Calculations with DD-RSH-CAM, run in VASP 6.6.1, provide the band gaps of the 11 crystals that contain silver listed below. The underlying structures are those obtained from an earlier relaxation with r2SCAN. The mean atomic mass is not a result of the calculations but follows directly from the chemical formula.

| crystal | structure | band gap (eV) | mean atomic mass (u) |
|---|---|---|---|
| AlAgSe2 | P-4m2 | 2.09 | 73 |
| AgGaS2 | R3m | 1.95 | 60 |
| Zn2AlAgS4 | I-42m | 3.77 | 49 |
| AlGaAg2S4 | I-4 | 3.32 | 55 |
| Zn2AlAgSeS3 | Cm | 3.47 | 55 |
| AlAgSe2 | I-42d | 2.68 | 73 |
| Zn2AlAgSe4 | I-42m | 2.74 | 73 |
| Zn2AlAgSe3S | Cm | 2.96 | 67 |
| ZnAgF3 | cubic perovskite | 7.06 | 46 |
| Zn2AlAgSe2S2 | Fmm2 | 3.13 | 61 |
| CuAg2PS4 | I-4 | 2.75 | 55 |

A higher mean atomic mass is usually accompanied by a smaller band gap in this table. Not every pair follows the trend. Zn2AlAgSe4, whose mean atomic mass is higher than that of AgGaS2 (73 u versus 60 u), has a band gap of 2.74 eV, which is larger than the 1.95 eV found for AgGaS2. Similarly, whereas Zn2AlAgSe2S2 has a higher mean atomic mass than CuAg2PS4 (61 u and 55 u respectively), the band gap of Zn2AlAgSe2S2 is larger than that of CuAg2PS4, with values of 3.13 eV and 2.75 eV. Those 6 crystals in the table that contain zinc average 3.85 eV in band gap, while the others average 2.56 eV. The band gap ranges from 1.95 eV for AgGaS2 to 7.06 eV for ZnAgF3.